Calculated values of volume per atom, density of states near the Fermi level and Fermi velocity for crystals that contain silver

Using Quantum ESPRESSO 7.5 with PBEsol, I obtained the volume per atom, density of states near the Fermi level and Fermi velocity of 10 crystals that contain silver, listed in the table below.

| crystal | structure | volume per atom (Å³) | DOS within 0.2 eV of the Fermi level (states/eV per atom) | mean Fermi velocity (×10⁵ m/s) |
|---|---|---|---|---|
| GaAgTe2 | R-3m | 23.9 | 0.51 | 7.29 |
| In2CuAg | P-6m2 | 18.6 | 0.34 | 9.83 |
| AlAg | P4/nmm | 16.2 | 0.38 | 8.82 |
| Zn2CdAg | Heusler | 16.0 | 0.18 | 15.69 |
| AgW3 | Cmmm | 15.9 | 0.61 | 5.43 |
| InCu2Ag | F-43m | 15.1 | 0.27 | 12.80 |
| TiCuAgW | P4mm | 14.9 | 0.87 | 3.03 |
| InNi2Ag | Heusler | 14.0 | 0.59 | 5.46 |
| MnCoAgGe | F-43m | 13.5 | 0.82 | 3.48 |
| AgAuO2 | P-3m1 | 13.4 | 0.60 | 2.66 |

The volume per atom ranges from 13.4 Å³ for AgAuO2 to 23.9 Å³ for GaAgTe2. Crystals with a higher Fermi velocity tend to have a larger volume per atom as well, although the trend is not without exceptions. This does not hold for Zn2CdAg and GaAgTe2. Although the Fermi velocity of Zn2CdAg is higher (15.69 ×10⁵ m/s compared with 7.29 ×10⁵ m/s), its volume per atom of 16.0 Å³ is smaller than the 23.9 Å³ of GaAgTe2. A similar departure occurs for InCu2Ag relative to AlAg: the Fermi velocity is higher for InCu2Ag (12.80 ×10⁵ m/s versus 8.82 ×10⁵ m/s), but the volume per atom is smaller for InCu2Ag (15.1 Å³ versus 16.2 Å³).